Below are densities for 14 crystals that contain nitrogen. These are calculated values, obtained with PBEsol in VASP. Mean atomic masses are given from the formula and are not calculation results.

| crystal | density (g/cm³) | mean atomic mass (u) |
|---|---|---|
| HfWMo2N4 (P3m1) | 12.37 | 76 |
| Ga3In3Sb2N4 (P3m1) | 6.66 | 71 |
| Zr2Hf3TiN6 (C2/m) | 10.48 | 71 |
| Ga2InSbN2 (P3m1) | 6.68 | 67 |
| TiWN2 (P-3m1) | 11.13 | 65 |
| Zr2CN (Pmmn) | 7.04 | 52 |
| TiMo3N4 (P2/m) | 8.39 | 49 |
| CaSbCN (R3m) | 3.44 | 47 |
| Ti3NbMoN5 (I4mm) | 6.90 | 40 |
| Ca2TiGeN4 (I-4) | 3.88 | 32 |
| Ti2VCN2 (C2) | 5.62 | 31 |
| Al5GaP2N4 (P31m) | 3.32 | 27 |
| Mg4PNCl2 (I-4m2) | 2.61 | 27 |
| CrH12IN4Cl2 (C2/m) | 2.05 | 16 |

- For HfWMo2N4 the density is 12.37 g/cm³, the highest value here. For CrH12IN4Cl2 it is 2.05 g/cm³, the lowest value.
- Crystals with a higher density mostly have a higher mean atomic mass as well.
- An exception: TiMo3N4 has a higher density than Ga3In3Sb2N4 (8.39 g/cm³ against 6.66 g/cm³), yet its mean atomic mass of 49 u is lower than the 71 u of Ga3In3Sb2N4.
- Density equals mean atomic mass over volume per atom. For Ga3In3Sb2N4 the mass is larger, but the volume per atom is also larger: 17.7 Å³ compared with 9.7 Å³ for TiMo3N4. The volume wins, so Ga3In3Sb2N4 is less dense.
- The same happens for Zr2CN and Ga2InSbN2. Of the two, Zr2CN has the higher density (7.04 g/cm³ vs. 6.68 g/cm³). Its mean atomic mass is still lower (52 u vs. 67 u).
- The volume per atom of Ga2InSbN2 is 16.7 Å³, against 12.3 Å³ for Zr2CN. This explains why Ga2InSbN2 is less dense despite its heavier atoms. Density is mean atomic mass over volume per atom.
- The mean density is 9.22 g/cm³ for crystals that contain molybdenum, of which there are 3. For the rest it is 5.72 g/cm³.